Point defects in crystals that contain tantalum: change in volume per atom, distance to the site's neighbours and density of states near the Fermi level

The change in volume per atom, distance to the site's neighbours and density of states near the Fermi level listed here for 9 point defects in crystals that contain tantalum are calculated values (PBE, CP2K).

| crystal | crystal structure | defect | change in volume (%) | mean distance to neighbours (Å) | DOS within 0.4 eV of the Fermi level (states/eV per atom) |
|---|---|---|---|---|---|
| Ta | bcc | 12.5% Mn | -4.88 | 2.8221 | 1.19 |
| Zr2TaC | P6_3/mmc | 25% O | -0.70 | 2.3175 | 0.83 |
| Ta4NbC5 | R-3m | 8.33% Hf | 0.64 | 2.2605 | 0.31 |
| TaMo5 | Cmmm | 20% Pb | 8.81 | 2.9079 | 0.90 |
| Ba2TiTaO6 | P4/mmm | 16.7% N | 3.17 | 2.0846 | 0.00 |
| ZrTa2C3 | C2/m | 12.5% W | -0.64 | 2.2529 | 0.32 |
| TaNb4N5 | P-6m2 | 25% Bi | 11.42 | 2.7752 | 0.34 |
| Ti3TaSi4 | Pmmm | 16.7% Zr | 2.67 | 2.8847 | 0.58 |
| TaNb5N6 | R32 | 20% Bi | 8.16 | 2.5037 | 0.35 |

The density of states near the Fermi level ranges from 0.00 states/eV per atom for Ba2TiTaO6 with 16.7% N to 1.19 states/eV per atom for Ta with 12.5% Mn. A higher density of states near the Fermi level generally goes with a larger distance to the site's neighbours here, though not in every case. The tendency fails for Zr2TaC with 25% O compared with TaNb4N5 with 25% Bi. Its density of states near the Fermi level is higher (0.83 states/eV per atom against 0.34 states/eV per atom), but its distance to the site's neighbours is smaller (2.3175 Å against 2.7752 Å).